Computed values of minimum direct gap and mean nearest-neighbour distance: crystals that contain fluorine

The table lists minimum direct gap and mean nearest-neighbour distance for 11 crystals that contain fluorine, calculated with r2SCAN in VASP.

```
crystal            minimum direct gap (eV)  mean nearest-neighbour distance (Å)
NaPF6 (Fm-3m)                        8.401                                1.694
TlF (CsCl type)                      2.196                                2.906
CdSnF6 (R-3)                         4.809                                2.012
SrZnAsF (P4/nmm)                     1.061                                2.524
PbBrF (P4/nmm)                       2.973                                2.766
NaTl2RhF6 (Fm-3m)                    2.369                                2.218
BaAlBO3F2 (P-62c)                    7.364                                1.729
YOF (P4/nmm)                         5.808                                2.317
SbF3 (Fm-3m)                         4.074                                2.426
Ag5Cl4F (I4/mmm)                     1.570                                2.536
YSF (R-3m)                           3.896                                2.334
```

The minimum direct gap is largest for NaPF6 (8.401 eV) and smallest for SrZnAsF (1.061 eV). Where the minimum direct gap is larger, the mean nearest-neighbour distance is mostly smaller. The tendency does not hold in every case. Compare SbF3 and NaTl2RhF6: the former has the larger minimum direct gap (4.074 eV against 2.369 eV), but its mean nearest-neighbour distance is larger (2.426 Å against 2.218 Å). Likewise, TlF has a larger minimum direct gap than SrZnAsF (2.196 eV and 1.061 eV), but a larger mean nearest-neighbour distance (2.906 Å and 2.524 Å).